Crystals that contain carbon: calculated Fermi velocity and density of states near the Fermi level

For 9 crystals that contain carbon, the Fermi velocity and density of states near the Fermi level were calculated with LDA using GPAW, and the results are collected in the table below. These calculations start from structures that had already been relaxed with rev-vdW-DF2. Unlike the other columns, the mean atomic mass requires no calculation, as it is fixed by the formula.

| crystal | mean Fermi velocity (×10⁵ m/s) | mean atomic mass (u) | DOS within 0.2 eV of the Fermi level (states/eV per atom) |
|---|---|---|---|
| HgTe2C (R3m) | 4.526 | 117.0 | 0.512 |
| SiPb2C (P-6m2) | 3.923 | 113.6 | 0.778 |
| WC (R3m) | 4.438 | 97.9 | 0.427 |
| TaC (R3m) | 3.212 | 96.5 | 0.358 |
| SiSnPbC (Pmm2) | 8.802 | 91.5 | 0.270 |
| SiPbC2 (Pmm2) | 7.810 | 64.8 | 0.309 |
| NbC (R3m) | 3.034 | 52.5 | 0.448 |
| SiC (rock salt) | 5.110 | 20.0 | 0.153 |
| SiC (WC type) | 10.782 | 20.0 | 0.293 |

Crystals with a higher Fermi velocity generally have a lower density of states near the Fermi level, although the trend is not without exceptions. For HgTe2C and TaC the pattern is reversed: HgTe2C has the higher Fermi velocity (4.526 ×10⁵ m/s vs 3.212 ×10⁵ m/s) but the higher density of states near the Fermi level (0.512 states/eV per atom vs 0.358 states/eV per atom). In terms of Fermi velocity, the extremes are SiC (WC type) (10.782 ×10⁵ m/s) and NbC (3.034 ×10⁵ m/s).